Table of basal-plane phonon-limited resistivity at 300 K, mean nearest-neighbour distance, elastic constant C13 and electron–phonon coupling constant for crystals of three elements

Each row gives the calculated basal-plane phonon-limited resistivity at 300 K, mean nearest-neighbour distance, elastic constant C13 and electron–phonon coupling constant for one of 7 crystals of three elements. The calculations used PBEsol, run in the unnamed code.

| crystal | structure | basal-plane phonon-limited resistivity at 300 K (μΩ cm) | mean nearest-neighbour distance (Å) | C13 (GPa) | electron–phonon coupling λ |
|---|---|---|---|---|---|
| Nb5MoN6 | P-6m2 | 22.5 | 2.180 | 194.1 | 0.32 |
| InNi6Sn | P-6m2 | 21.5 | 2.522 | 123.8 | 0.12 |
| Sc2AsSe | R-3m | 17.3 | 2.683 | 61.9 | 0.29 |
| PdPtTe4 | P-3m1 | 17.6 | 2.695 | 43.1 | 0.46 |
| Ta2AlC | R3m | 9.4 | 2.331 | 131.1 | 0.31 |
| InPd2Sb | P-6m2 | 11.6 | 2.719 | 95.3 | 0.49 |
| Hf4CN3 | I4/mmm | 10.5 | 2.250 | 107.8 | 0.54 |

The elastic constant C13 ranges from 43.1 GPa for PdPtTe4 to 194.1 GPa for Nb5MoN6. The mean nearest-neighbour distance and the elastic constant C13 broadly move in opposite directions across the table. An exception is InNi6Sn. With a larger mean nearest-neighbour distance than Hf4CN3 (2.522 Å and 2.250 Å), it has the higher elastic constant C13 (123.8 GPa and 107.8 GPa).